Below you will find formation energy, transverse speed of sound, lattice parameter b and lattice parameter a of 9 crystals of space group Immm that contain sulfur. The numbers come from PET-OMAD-S calculations run in UPET.

| crystal | formation energy (eV/atom) | transverse speed of sound (km/s) | b (Å) | a (Å) |
|---|---|---|---|---|
| Sc2TeS2 | −1.7088 | 2.88 | 5.063 | 3.855 |
| La2YS3 | −2.0785 | 2.37 | 5.711 | 3.995 |
| MgPb2S3 | −0.8142 | 2.23 | 5.760 | 3.925 |
| Ca5Se4S | −2.0808 | 3.03 | 5.824 | 4.112 |
| SnPb4S5 | −0.5325 | 1.87 | 5.870 | 4.151 |
| La3SeS2 | −1.9994 | 1.85 | 5.895 | 4.164 |
| Pb5SeS4 | −0.5425 | 1.76 | 5.949 | 4.200 |
| Pb3SeS2 | −0.5386 | 1.74 | 5.978 | 4.221 |
| Cs2PtS2 | −0.9830 | 1.68 | 7.387 | 3.683 |

Sorting by transverse speed of sound mostly sorts by lattice parameter b in reverse: crystals with a higher transverse speed of sound generally show a smaller lattice parameter b. Ca5Se4S and La2YS3 are a case where it does not hold. Ca5Se4S has 3.03 km/s for transverse speed of sound and La2YS3 has 2.37 km/s, yet the lattice parameter b of Ca5Se4S is larger, at 5.824 Å against 5.711 Å. The transverse speed of sound is highest for Ca5Se4S, at 3.03 km/s, and lowest for Cs2PtS2, at 1.68 km/s. Crystals that contain lead (4 of them) average 1.90 km/s in transverse speed of sound, compared with 2.36 km/s for the remainder.